Calculations with r2SCAN in VASP provide the density of states near the Fermi level and maximum shift of a host atom of the 12 point defects in crystals that contain titanium shown in the table below.

| crystal | crystal structure | defect | DOS within 0.4 eV of the Fermi level (states/eV per atom) | max. shift of a host atom (Å) |
|---|---|---|---|---|
| ZrHfTiN3 | P3m1 | Zr-on-Hf antisite, cell of 24 atoms | 0.3 | 0.04 |
| Ti2Cd | I4/mmm | Cd vacancy, cell of 26 atoms | 0.7 | 0.12 |
| TiNbAlC | P-3m1 | C interstitial, cell of 33 atoms | 0.4 | 0.12 |
| TiPt | Pmma | Pt vacancy, cell of 31 atoms | 0.9 | 0.13 |
| TiB2 | P6/mmm | O interstitial, cell of 25 atoms | 0.2 | 0.21 |
| Ti3IrSi4 | Pm | Si-on-Ir antisite, cell of 32 atoms | 0.5 | 0.30 |
| TiIrSi2 | P2_1/m | Ir-on-Si antisite (6-fold site), cell of 32 atoms | 0.5 | 0.60 |
| Ti6Al16Ir7 | Fm-3m | Ti-on-Ir antisite (site 2 of 2), cell of 29 atoms | 0.5 | 0.28 |
| Ti4C3N | Pm-3m | C-on-N antisite, cell of 32 atoms | 0.2 | 0.01 |
| Hf2TiC2N | I4mm | C vacancy (next to 5 Hf and 1 Ti), cell of 29 atoms | 0.2 | 0.15 |
| Ti3Sb | Pm-3n | Ti-on-Sb antisite, cell of 32 atoms | 1.4 | 0.09 |
| Ti3Au | Pm-3n | Ti-on-Au antisite, cell of 32 atoms | 1.2 | 0.04 |

Comparing the maximum shift of a host atom with the density of states near the Fermi level across the table reveals no consistent pattern. Separating out the 3 crystals that contain iridium gives a mean maximum shift of a host atom of 0.39 Å for this group and 0.10 Å for the others.